Below you'll find 10 crystals of three elements with their density and volume per atom. These are calculated values. The method was vdW-DF-cx, run in SIESTA 5.4.2. The mean atomic mass is not a result of the calculations. It follows from the formula.

| crystal | density (g/cm³) | mean atomic mass (u) | volume per atom (Å³) |
|---|---|---|---|
| ZrTi2N3 (P-3m1) | 6.181 | 38 | 10.252 |
| SnPbO3 (Amm2) | 8.684 | 75 | 14.300 |
| AgRu3Si2 (P6/mmm) | 8.307 | 78 | 15.566 |
| HfNiSi (half-Heusler) | 9.260 | 88 | 15.856 |
| BeSiAs2 (R3m) | 4.035 | 47 | 19.232 |
| HgPdS2 (P3m1) | 7.976 | 93 | 19.317 |
| WSnS4 (Cm) | 5.838 | 72 | 20.424 |
| Al2TeS (P4/mmm) | 4.064 | 53 | 21.821 |
| CsPbF3 (I4/mcm) | 5.871 | 79 | 22.463 |
| Mg5CdSe6 (P3m1) | 3.614 | 59 | 27.098 |

Volume per atom and density mostly move in opposite directions. Where the volume per atom is larger, the density is usually lower. Compare HfNiSi with ZrTi2N3. HfNiSi has the larger volume per atom of the two, 15.856 Å³ against 10.252 Å³. Its density is still higher, 9.260 g/cm³ against 6.181 g/cm³. You might expect HfNiSi to be less dense, given its larger volume per atom. It is not. The mean atomic mass of HfNiSi is 88 u, while that of ZrTi2N3 is 38 u. Density is that mass over the volume per atom, and the higher mass wins out. CsPbF3 and BeSiAs2 form a further exception. CsPbF3 has 22.463 Å³ for its volume per atom and BeSiAs2 has 19.232 Å³, so the volume per atom of CsPbF3 is larger. Even so, CsPbF3 has a density of 5.871 g/cm³, which is higher than the 4.035 g/cm³ of BeSiAs2. CsPbF3 has the larger volume per atom. It still comes out denser than BeSiAs2. That is because its atoms are heavier on average: 79 u for CsPbF3, 47 u for BeSiAs2. With density being mean atomic mass over volume per atom, the mass difference carries it. The volume per atom of Mg5CdSe6 is the largest here, 27.098 Å³. The volume per atom of ZrTi2N3 is the smallest, 10.252 Å³. BeSiAs2 and HgPdS2 have nearly the same volume per atom, 19.232 Å³ and 19.317 Å³. Their density differs clearly, 4.035 g/cm³ against 7.976 g/cm³.